The table below lists the mean nearest-neighbour distance, formation energy and band gap of 14 crystals that contain scandium, calculated with LDA in CP2K. You can get the mean atomic mass from the formula alone, without any calculation of the crystal.

```
crystal         structure  mean nearest-neighbour distance (Å)  mean atomic mass (u)  formation energy (eV/atom)  band gap (eV)
ScGe2SbTe5           P3m1                                 2.89                   106                      -0.412           0.29
ScGaTe3              P3m1                                 2.72                    99                      -0.500           0.00
Sc2Sb2Te3Se3           Pm                                 2.82                    95                      -0.734           0.15
Sc4Sb3AsTe4Se8        R3m                                 2.72                    88                      -0.817           0.39
Sc2Ge2Se5           P-3m1                                 2.67                    70                      -1.034           0.67
ScInN2             Pmn2_1                                 2.09                    47                      -1.101           1.63
ScAl2InN4             I-4                                 1.94                    34                      -1.398           2.74
Sc2AlGaN4              Cm                                 2.09                    30                      -1.625           0.87
ScAl3N4             Pm-3m                                 2.07                    23                      -1.694           1.87
Sc3AlN4              Imm2                                 2.03                    27                      -2.036           0.71
Y2Sc3AlN6            C2/m                                 2.18                    35                      -2.066           0.00
YSc4N5               I4/m                                 2.19                    34                      -2.316           0.00
KScTi2O6             Amm2                                 1.95                    28                      -3.257           2.33
ScAlO3                R-3                                 1.90                    24                      -3.609           4.48
```

Crystals with a larger mean nearest-neighbour distance mostly have a higher mean atomic mass as well. One pair that goes against it is ScAl3N4 (mean nearest-neighbour distance 2.07 Å, mean atomic mass 23 u) and ScAl2InN4 (mean nearest-neighbour distance 1.94 Å, mean atomic mass 34 u). ScAl3N4 has the larger mean nearest-neighbour distance, yet its mean atomic mass is lower. The largest mean nearest-neighbour distance in the table belongs to ScGe2SbTe5 (2.89 Å), the smallest to ScAlO3 (1.90 Å).

Band gaps calculated with LDA are usually smaller than measured ones.